We used SevenNet with SevenNet-0 to calculate the transverse speed of sound, elastic constant C13 and density of 12 crystals of space group I4/mcm, and the table summarizes what came out. The column of mean atomic masses is derived from the formulas, not from the calculations.

```
crystal   mean atomic mass (u)  transverse speed of sound (km/s)  C13 (GPa)  density (g/cm³)
Ir3Ge                    162.3                             1.652      243.5           18.587
Ta2Co                    140.3                             1.607      201.6           14.919
KBa4Bi3O                 136.8                             1.446       15.0            5.699
KBa4Sb3O                 107.7                             1.389       14.8            4.795
In2Co                     96.2                             1.499       44.2            8.355
Cs3MgBr5                  91.4                             1.028        6.3            3.557
CoMo2                     83.6                             1.947      186.6            9.771
KBa4P3O                   77.5                             1.763       15.5            4.248
Ba3HfO5                   74.5                             2.017       44.3            6.367
V2Co                      53.6                             2.500      175.8            7.010
SrS2                      50.6                             2.071       24.7            3.444
Na2Zn                     37.1                             1.851       15.4            2.295
```

Ir3Ge stands out with the highest elastic constant C13, 243.5 GPa, whereas the lowest value, 6.3 GPa, is found for Cs3MgBr5. The elastic constant C13 and the density broadly rise together: a higher elastic constant C13 usually comes with a higher density. SrS2 and KBa4Bi3O run against this tendency. Although the elastic constant C13 of SrS2 is higher, 24.7 GPa as against 15.0 GPa, its density (3.444 g/cm³) is lower than that of KBa4Bi3O (5.699 g/cm³). The mean elastic constant C13 is 152.1 GPa among the 4 crystals that contain cobalt and 47.4 GPa among those that do not.